# Minimum direct gap, formation energy, effective electron mass and effective hole mass of crystals that contain tellurium

We calculated the minimum direct gap, formation energy, effective electron mass and effective hole mass of 12 crystals that contain tellurium with LDA, using CP2K 2026.2. The results are shown in the table below.

| crystal | structure | minimum direct gap (eV) | formation energy (eV/atom) | electron mass (mₑ) | hole mass (mₑ) |
|---|---|---|---|---|---|
| Bi2Te2S | R3m | 0.399 | -0.240 | 0.11 | 0.1 |
| AlGaAg2Te4 | I-4 | 0.667 | -0.273 | 0.07 | 0.2 |
| ZnCd3Te4 | P3m1 | 0.689 | -0.364 | 0.06 | 0.2 |
| Zn4Te3Se | P-43m | 1.072 | -0.472 | 0.09 | 0.2 |
| ZnCdTe2 | P3m1 | 0.768 | -0.374 | 0.07 | 0.2 |
| Zn4Te3Se | Pmm2 | 1.044 | -0.475 | 0.09 | 0.2 |
| Zn4Te3Se | Pm | 0.814 | -0.468 | 0.10 | 0.2 |
| Mg6CdTe5Se2 | R3m | 1.200 | -0.835 | 0.16 | 0.3 |
| ScSbTe2Se | P2_1/m | 0.732 | -0.822 | 0.58 | 0.4 |
| KLaTe2 | R-3m | 1.806 | -1.502 | 0.41 | 0.4 |
| Mg3Pb5Te6Se2 | Cm | 0.683 | -0.497 | 0.22 | 0.5 |
| ScSbTe3 | P3m1 | 0.862 | -0.493 | 1.58 | 0.7 |

The formation energy spans a range from -1.502 eV/atom for KLaTe2 up to -0.240 eV/atom for Bi2Te2S. These are the lowest and highest values in the table. There is a tendency in the table: where the formation energy is higher, the effective hole mass is usually smaller. It is a tendency, not a strict law, so some crystals may not follow it. One exception is given by ScSbTe3 and Mg6CdTe5Se2, with values of formation energy of -0.493 eV/atom and -0.835 eV/atom and values of effective hole mass of 0.7 mₑ and 0.3 mₑ. Here the crystal with the higher formation energy, ScSbTe3, has the larger effective hole mass.